The density and volume per atom of 9 crystals of space group P4/mmm were calculated with MACE-MPA-0 by means of MACE. The values are reported in the table below. No calculation enters the mean atomic mass, which is fixed by the formula of each crystal.

\begin{tabular}{lrrr}
\hline
crystal & mean atomic mass (u) & density (g/cm³) & volume per atom (Å³) \\
\hline
Na5CoSO2 & 26.44 & 2.25 & 19.54 \\
Li4Cd2PdSn & 59.71 & 5.74 & 17.27 \\
Al5CuWMo & 59.78 & 6.95 & 14.29 \\
TiVFe2 & 52.62 & 7.07 & 12.36 \\
Zn2Fe6BN & 49.06 & 7.37 & 11.06 \\
La2HfNiO6 & 61.10 & 7.72 & 13.14 \\
HgPbSeS & 129.71 & 8.25 & 26.12 \\
TiTaCo6 & 72.80 & 10.13 & 11.93 \\
Al2PtRu & 87.53 & 10.47 & 13.89 \\
\hline
\end{tabular}

A tendency is seen for the mean atomic mass to increase with the density: crystals with a higher density mostly show a higher mean atomic mass. The tendency does not hold for Zn2Fe6BN and Li4Cd2PdSn. Here Zn2Fe6BN has the higher density (7.37 g/cm³, against 5.74 g/cm³ for Li4Cd2PdSn), but its mean atomic mass, 49.06 u, is lower than the 59.71 u found for Li4Cd2PdSn. The atoms of Li4Cd2PdSn occupy more volume than those of Zn2Fe6BN, with 17.27 Å³ per atom compared with 11.06 Å³. This is sufficient to make Li4Cd2PdSn the less dense of the two, even though its atoms are heavier. At one end of the range lies Al2PtRu, with a density of 10.47 g/cm³, and at the other end lies Na5CoSO2, with a density of 2.25 g/cm³.